The outward shift of the neighbours and defect formation energy of zinc vacancies

For this report I calculated the outward shift of the neighbours and defect formation energy of 12 zinc vacancies with PBEsol, using VASP 6.6.1, and the results are collected in the table.

| crystal | crystal structure | defect | mean outward shift of neighbours (Å) | defect formation energy (eV) |
|---|---|---|---|---|
| ZnCdO2 | P3m1 | Zn vacancy (site 1 of 2), cell of 31 atoms | 0.196 | 5.661 |
| MgZn3O4 | Amm2 | Zn vacancy (site 2 of 2), cell of 31 atoms | 0.205 | 5.657 |
| MgZn4Cd3O8 | P3m1 | Zn vacancy (site 1 of 2), cell of 31 atoms | 0.253 | 5.534 |
| MgZn2O3 | P3m1 | Zn vacancy (site 4 of 4), cell of 35 atoms | 0.261 | 5.517 |
| TiZn2O4 | P4_322 | Zn vacancy (6-fold site), cell of 27 atoms | 0.107 | 5.158 |
| Sc2ZnSiO6 | P2_1/c | Zn vacancy, cell of 39 atoms | 0.054 | 4.770 |
| Zn3BeS4 | R3m | Zn vacancy (site 2 of 3), cell of 31 atoms | -0.108 | 3.855 |
| Ca2ZnN2 | I4/mmm | Zn vacancy, cell of 24 atoms | 0.202 | 3.668 |
| MgZn5Se3S3 | P3m1 | Zn vacancy (site 4 of 5), cell of 35 atoms | -0.149 | 3.498 |
| ZnRu2Ge | P4/mmm | Zn vacancy, cell of 31 atoms | 0.016 | 2.574 |
| ZnAg3 | Cu3Au type | Zn vacancy, cell of 31 atoms | -0.019 | 0.852 |
| ZnNi2Ge | Heusler | Zn vacancy, cell of 31 atoms | -0.026 | 0.719 |

At the top of the range for outward shift of the neighbours is the Zn vacancy in MgZn2O3 with 0.261 Å, and at the bottom is the Zn vacancy in MgZn5Se3S3 with -0.149 Å. There is a rough trend in the table. The crystals with a larger outward shift of the neighbours usually also have a higher defect formation energy.

An example that breaks the pattern is the Zn vacancy in MgZn2O3 compared with the Zn vacancy in ZnCdO2. Its outward shift of the neighbours (0.261 Å) is larger than that of the Zn vacancy in ZnCdO2 (0.196 Å), and still its defect formation energy (5.517 eV) is lower than the 5.661 eV of the Zn vacancy in ZnCdO2. The Zn vacancy in MgZn3O4 and the Zn vacancy in Ca2ZnN2 have nearly the same outward shift of the neighbours (0.205 Å and 0.202 Å), but their defect formation energies are clearly different, at 5.657 eV and 3.668 eV. For the defects, which are neutral, the energies are calculated with the pure elements as the source and sink of atoms.